# Calculated defect formation energy and gap between filled and empty levels of point defects in crystals that contain scandium

We start with a table of 16 point defects in crystals that contain scandium. Its columns show the defect formation energy and gap between filled and empty levels, each calculated with GPAW at the PBE level.

```json
[
  {"crystal": "ScFeO3", "crystal structure": "R3c", "defect": "Sc vacancy, cell of 39 atoms", "defect formation energy (eV)": 9.264, "gap between filled and empty levels (eV)": 0.00},
  {"crystal": "Y3Sc2AlN6", "crystal structure": "P2/m", "defect": "N vacancy (next to 4 Sc and 2 Y), cell of 23 atoms", "defect formation energy (eV)": 3.274, "gap between filled and empty levels (eV)": 0.00},
  {"crystal": "YSc2InN4", "crystal structure": "C2/m", "defect": "Sc-on-Y antisite, cell of 32 atoms", "defect formation energy (eV)": -0.339, "gap between filled and empty levels (eV)": 0.99},
  {"crystal": "Na3Sc3Ag6As4P2", "crystal structure": "P321", "defect": "As vacancy (next to 6 Ag and 3 Na), cell of 35 atoms", "defect formation energy (eV)": 1.145, "gap between filled and empty levels (eV)": 0.00},
  {"crystal": "ScIn3O6", "crystal structure": "R3", "defect": "Sc interstitial, cell of 31 atoms", "defect formation energy (eV)": 0.100, "gap between filled and empty levels (eV)": 0.00},
  {"crystal": "CuScO2", "crystal structure": "P6_3/mmc", "defect": "Cu-on-Sc antisite, cell of 32 atoms", "defect formation energy (eV)": 8.095, "gap between filled and empty levels (eV)": 0.10},
  {"crystal": "Sc2AlN3", "crystal structure": "P2/m", "defect": "Al-on-Sc antisite (site 2 of 3), cell of 24 atoms", "defect formation energy (eV)": 1.615, "gap between filled and empty levels (eV)": 0.71},
  {"crystal": "YScAlN3", "crystal structure": "C2/m", "defect": "Al-on-Sc antisite (site 2 of 2), cell of 36 atoms", "defect formation energy (eV)": 1.980, "gap between filled and empty levels (eV)": 0.59},
  {"crystal": "KScTeS", "crystal structure": "R3m", "defect": "K vacancy, cell of 27 atoms", "defect formation energy (eV)": 1.812, "gap between filled and empty levels (eV)": 0.00},
  {"crystal": "Sc2AlInN4", "crystal structure": "Pmmm", "defect": "In vacancy, cell of 31 atoms", "defect formation energy (eV)": 3.230, "gap between filled and empty levels (eV)": 0.00},
  {"crystal": "YSc3AlN5", "crystal structure": "R3m", "defect": "N vacancy (site 3 of 5), cell of 29 atoms", "defect formation energy (eV)": 2.591, "gap between filled and empty levels (eV)": 0.00},
  {"crystal": "ScAl7N8", "crystal structure": "Pm", "defect": "Sc-on-Al antisite (site 4 of 7), cell of 32 atoms", "defect formation energy (eV)": -0.109, "gap between filled and empty levels (eV)": 3.82},
  {"crystal": "Sc2Al3In3N8", "crystal structure": "Cmm2", "defect": "In-on-Sc antisite (site 1 of 2), cell of 32 atoms", "defect formation energy (eV)": 3.292, "gap between filled and empty levels (eV)": 1.43},
  {"crystal": "ScInO3", "crystal structure": "R32", "defect": "O vacancy (site 1 of 2), cell of 39 atoms", "defect formation energy (eV)": 3.873, "gap between filled and empty levels (eV)": 2.20},
  {"crystal": "Ba2ScTaO6", "crystal structure": "P4/mmm", "defect": "Sc-on-Ba antisite, cell of 30 atoms", "defect formation energy (eV)": 0.521, "gap between filled and empty levels (eV)": 0.00},
  {"crystal": "Y2Sc3InN6", "crystal structure": "Cm", "defect": "N interstitial, cell of 25 atoms", "defect formation energy (eV)": 2.686, "gap between filled and empty levels (eV)": 0.00}
]
```

The highest defect formation energy in this table is that of the Sc vacancy in ScFeO3, 9.264 eV, while the lowest is that of the Sc-on-Y antisite in YSc2InN4, -0.339 eV. For these crystals, the defect formation energy and the gap between filled and empty levels do not appear to be related in any clear way. If we pick out the 5 crystals that contain oxygen, their average defect formation energy is 4.371 eV. For the others, it is 1.925 eV.

The defect energies are for neutral defects, with atoms exchanged with the pure elements.